### Computed basal-plane thermal expansion coefficient at 300 K and volume per atom of crystals of two elements

For 11 crystals of two elements, I calculated the basal-plane thermal expansion coefficient at 300 K and volume per atom with PBEsol in VASP, and the results are in the table below.

\begin{tabular}{lrr}
\hline
crystal & basal-plane thermal expansion coefficient at 300 K (×10⁻⁶/K) & volume per atom (Å³) \\
\hline
Ba2Hg (I4/mmm) & 19.30 & 42.377 \\
Si3Ge (P3m1) & 2.70 & 20.618 \\
BeO (wurtzite) & 4.52 & 6.889 \\
AlN (wurtzite) & 3.17 & 10.460 \\
GaN (wurtzite) & 3.93 & 11.360 \\
TiMo2 (I4/mmm) & 7.02 & 15.322 \\
CrSi2 (P6\_422) & 8.12 & 11.588 \\
NiCu3 (P-6m2) & 12.52 & 11.062 \\
Si3Sn (P3m1) & 2.36 & 23.266 \\
GaSb (wurtzite) & 5.79 & 28.511 \\
MoSi2 (P6\_222) & 7.66 & 13.241 \\
\hline
\end{tabular}

The basal-plane thermal expansion coefficient at 300 K and the volume per atom don't seem to be related in any clear way here. Of all the crystals here, Ba2Hg has the largest basal-plane thermal expansion coefficient at 300 K (19.30 ×10⁻⁶/K) and Si3Sn the smallest (2.36 ×10⁻⁶/K).